### Crystals that contain gallium: density, formation energy and mean nearest-neighbour distance

Using MACE 0.3.16 with MACE-MPA-0, the density, formation energy and mean nearest-neighbour distance were calculated for 12 crystals that contain gallium. The table below shows what came out.

```
crystal	structure	density (g/cm³)	formation energy (eV/atom)	mean nearest-neighbour distance (Å)
Sc2AlGaSiO8	Cm	4.1	-2.92	1.8829
Li2GaInO4	P-6m2	4.3	-1.79	1.8793
ScGaPN	I-4m2	4.5	-0.64	2.1733
GaHgS2Cl	P2/m	4.9	-0.38	2.5206
AlGa3In2As6	Cm	4.9	-0.32	2.5108
Al2GaInN4	Cm	5.0	-0.79	1.9384
MgGa2O4	spinel	5.0	-2.29	1.9995
AlGa4Sb5	Imm2	5.1	-0.17	2.6830
Ga2CO	R3m	5.5	-0.53	1.9708
GaCuTe2	R-3m	7.0	-0.13	2.8141
BeGaCo2	Heusler	7.8	-0.30	2.3841
Hf6GaPb	Pm-3	13.1	-0.08	2.8145
```

Among these crystals, the mean nearest-neighbour distance is largest for Hf6GaPb, where it reaches 2.8145 Å. It is smallest for Li2GaInO4, at 1.8793 Å. Comparing any two crystals in the table, the one with the higher formation energy will usually have the larger mean nearest-neighbour distance too. This is a general pattern rather than a rule without exceptions. One exception is given by Al2GaInN4 and MgGa2O4, with values of formation energy of −0.79 eV/atom and −2.29 eV/atom and values of mean nearest-neighbour distance of 1.9384 Å and 1.9995 Å. Here the crystal with the higher formation energy, Al2GaInN4, has the smaller mean nearest-neighbour distance.